### Point defects in crystals that contain titanium compared by maximum shift of a host atom, defect formation energy and outward shift of the neighbours

Each row gives the calculated maximum shift of a host atom, defect formation energy and outward shift of the neighbours of one of 11 point defects in crystals that contain titanium (PET-MAD-S 1.6, UPET 0.3.1).

```
crystal     crystal structure                                                       defect  max. shift of a host atom (Å)  defect formation energy (eV)  mean outward shift of neighbours (Å)
Ti2InC               P6_3/mmc                          Ti-on-In antisite, cell of 32 atoms                          0.028                           1.1                                 -0.01
TiAl6W                   Cmmm                   Al vacancy (site 3 of 3), cell of 31 atoms                          0.080                           1.9                                 -0.03
Ti6GaBSb                  P-6                  Ti vacancy (14-fold site), cell of 26 atoms                          0.130                           3.3                                  0.10
Ti2NbMoN4                P3m1                          Ti-on-Mo antisite, cell of 32 atoms                          0.021                          -3.0                                  0.02
ZrTi3N4                 Pm-3m                   N vacancy (next to 6 Ti), cell of 31 atoms                          0.074                           2.6                                  0.07
Hf3Ti2N5                 R-3m                   Hf vacancy (site 2 of 2), cell of 39 atoms                          0.110                           2.7                                  0.07
TiNb2Mo4                 Fmm2                          Nb-on-Ti antisite, cell of 28 atoms                          0.031                           0.0                                  0.01
Hf2Ti4C3N3                 C2                    C vacancy (site 2 of 3), cell of 35 atoms                          0.121                           1.5                                  0.09
TiNb2CN2                 I4mm          N vacancy (next to 2 Nb and 4 Ti), cell of 29 atoms                          0.132                           2.5                                  0.03
TiTaAl6                P4/mmm                                 Ta vacancy, cell of 31 atoms                          0.118                           2.1                                 -0.01
Ti4TaNbRu6               I4mm  Ta-on-Ru antisite (next to 2 Nb and 6 Ti), cell of 24 atoms                          0.038                           1.3                                  0.00
```

The defect formation energy is highest for the Ti vacancy in Ti6GaBSb, at 3.3 eV, and lowest for the Ti-on-Mo antisite in Ti2NbMoN4, at -3.0 eV. In most pairs of crystals, the one with the larger maximum shift of a host atom also has the higher defect formation energy.

Compare the C vacancy in Hf2Ti4C3N3 and the N vacancy in ZrTi3N4: the maximum shift of a host atom is 0.121 Å against 0.074 Å, so larger for the C vacancy in Hf2Ti4C3N3, but the defect formation energy of the C vacancy in Hf2Ti4C3N3, 1.5 eV, is lower than the 2.6 eV of the N vacancy in ZrTi3N4. The N vacancy in TiNb2CN2 and the Hf vacancy in Hf3Ti2N5 likewise run against the trend, since the maximum shift of a host atom of the N vacancy in TiNb2CN2 is larger, 0.132 Å compared with 0.110 Å, while its defect formation energy is lower, 2.5 eV compared with 2.7 eV.